We calculated the longitudinal speed of sound, elastic constant C11 and elastic constant C44 of 11 crystals of three elements with PBEsol as implemented in the unnamed plane-wave code, and the values are collected in the table.

```
crystal           longitudinal speed of sound (km/s)  C11 (GPa)  C44 (GPa)
Ru2SiGe (P4/mmm)                               6.361      485.7      73.87
Cs2SnI6 (Fm-3m)                                1.924       15.3       7.69
Zr4CN3 (I4/mmm)                                8.230      568.6     141.62
MgHgTe2 (R3m)                                  3.071       61.1      10.55
Hf2GeSn (R3m)                                  3.801      120.0      76.94
AlGa3O6 (R3)                                   7.920      402.7      92.12
Cd5HgTe6 (P3m1)                                3.102       60.7      11.36
YIn4N5 (I4/mmm)                                6.267      310.0     119.25
TiCu2Ag (I-4m2)                                4.931      173.8      83.87
InAgSe2 (P-4m2)                                3.558       77.9      20.15
TiNbMo2 (F-43m)                                5.745      326.6      45.23
```

The elastic constant C11 tended to be higher where the longitudinal speed of sound was higher, with some exceptions. An exception was AlGa3O6, whose longitudinal speed of sound of 7.920 km/s exceeded the 6.361 km/s of Ru2SiGe, while its elastic constant C11 of 402.7 GPa was lower than the 485.7 GPa of Ru2SiGe.